**Point defects in crystals that contain titanium: distance to the site's neighbours and change in volume per atom**

We calculated the distance to the site's neighbours and change in volume per atom of 10 point defects in crystals that contain titanium with SevenNet-0+D3(BJ), using SevenNet, and collect the values below.

```
crystal      crystal structure                                                               defect  mean distance to neighbours (Å)  change in volume (%)
TiSi5C6                   P3m1                                                              16.7% N                            1.936                -1.724
BaTiO3                     R3m                                           Nb-doped, cell of 35 atoms                            1.981                 0.758
NaLaTi2O6                I-42m                                                             12.5% Nb                            1.993                 1.382
MgTiO3                     R-3                                                              4.17% N                            2.039                 0.667
SrTiO3        cubic perovskite                                            F-doped, cell of 40 atoms                            2.072                 0.470
Mg2TiO4                   Imma                                           Ag-doped, cell of 28 atoms                            2.141                 2.615
TiSnSeS3                  P3m1  N-doped, +1.6% biaxial strain in the (0001) plane, cell of 24 atoms                            2.142                -0.674
Sr2HfTiO6                 I4/m                                            F-doped, cell of 30 atoms                            2.202                 0.918
ZrHfTi2O8                 Cmm2                                                              6.25% P                            2.418                 6.357
BaSr7Ti8O24              Pm-3m                                            Y-doped, cell of 40 atoms                            2.676                -0.694
```

Of all entries, Y-doped BaSr7Ti8O24 has the largest distance to the site's neighbours, 2.676 Å, and TiSi5C6 with 16.7% N the smallest, 1.936 Å. Sorting the crystals by distance to the site's neighbours gives no recognizable pattern in the change in volume per atom. Among the 3 crystals that contain strontium, the distance to the site's neighbours averages 2.317 Å. Outside this group the average is 2.093 Å.